## Computed density and volume per atom of crystals that contain gallium

This table holds calculated density and volume per atom for 11 crystals that contain gallium. The calculations used PBEsol and were run in VASP 6.6.1. The mean atomic mass in the table is not a result of the calculations. It follows from the formula of each crystal.

```
crystal      structure  mean atomic mass (u)  density (g/cm³)  volume per atom (Å³)
MgAl3GaCdO8        R3m                 29.67            4.784                  10.3
GaAs3N4           P3m1                 43.81            4.508                  16.1
GaCuS2           I-42d                 49.35            4.482                  18.3
CaGaAsO         P6_3mc                 50.18            4.466                  18.7
Ga2TeS          P4/mmm                 74.78            5.853                  21.2
Ga5InAs6          P31m                 76.08            5.374                  23.5
La2AlGaSe6      P4/mmm                 84.84            5.966                  23.6
GaSbAsP           P3m1                 74.34            4.627                  26.7
AlGaIn8As10         Pm                 88.22            5.389                  27.2
Al3Ga3Sb5As       P3m1                 81.15            4.836                  27.9
GaAuTe2            R3m                130.47            7.193                  30.1
```

The density is highest for GaAuTe2 (7.193 g/cm³) and lowest for CaGaAsO (4.466 g/cm³). Crystals with a higher density mostly have a higher mean atomic mass as well. MgAl3GaCdO8 does not follow this: its density is higher than that of CaGaAsO (4.784 g/cm³ against 4.466 g/cm³), yet its mean atomic mass is lower (29.67 u against 50.18 u). I find CaGaAsO to be less dense than MgAl3GaCdO8 although its atoms are heavier on average. The larger volume per atom accounts for this: 18.7 Å³ for CaGaAsO and 10.3 Å³ for MgAl3GaCdO8.